Formation energy, density and volume per atom of crystals that contain aluminium

With PBE in SIESTA, the formation energy, density and volume per atom were calculated for 10 crystals that contain aluminium. The table collects the results. The mean atomic mass is not a result of the calculations. It follows directly from the chemical formula.

```
crystal             formation energy (eV/atom)  mean atomic mass (u)  density (g/cm³)  volume per atom (Å³)
AlCu3 (Pmmn)                            -0.225                  54.4             7.27                12.431
LaAlO3 (R-3c)                           -3.454                  42.8             6.35                11.183
LaAlO3 (P6_3/mmc)                       -3.187                  42.8             5.09                13.966
YAl2GaN4 (P-42m)                        -1.180                  33.6             4.35                12.805
Sc5AlN6 (C2/m)                          -2.014                  28.0             4.20                11.070
AlGaCO (P3m1)                           -0.737                  31.2             4.14                12.507
AlGa2SbP2 (P3m1)                        -0.337                  58.4             4.03                24.023
Cs2AlInCl6 (Fm-3m)                      -1.907                  62.0             3.30                31.232
Al3As2P (I-4m2)                         -0.546                  43.6             3.16                22.940
Al4AsP2N (R3m)                          -0.549                  32.4             2.82                19.044
```

On the whole, density and volume per atom move in opposite directions: where the density is higher, the volume per atom tends to be smaller. Not every pair follows this. AlCu3 has a higher density than Sc5AlN6, 7.27 g/cm³ against 4.20 g/cm³, yet its volume per atom is larger: 12.431 Å³ against 11.070 Å³. AlCu3 is the denser of the two even though its volume per atom is larger. The reason is that its atoms are heavier on average, with a mean atomic mass of 54.4 u against 28.0 u for Sc5AlN6. At the top end of the volume per atom range stands Cs2AlInCl6 with 31.232 Å³. The bottom end is Sc5AlN6 with 11.070 Å³. For the crystals that contain phosphorus, 3 in number, the mean volume per atom is 22.002 Å³. The rest come to 15.028 Å³.

Volumes from PBE are usually a little larger than measured ones, which makes the densities slightly too low.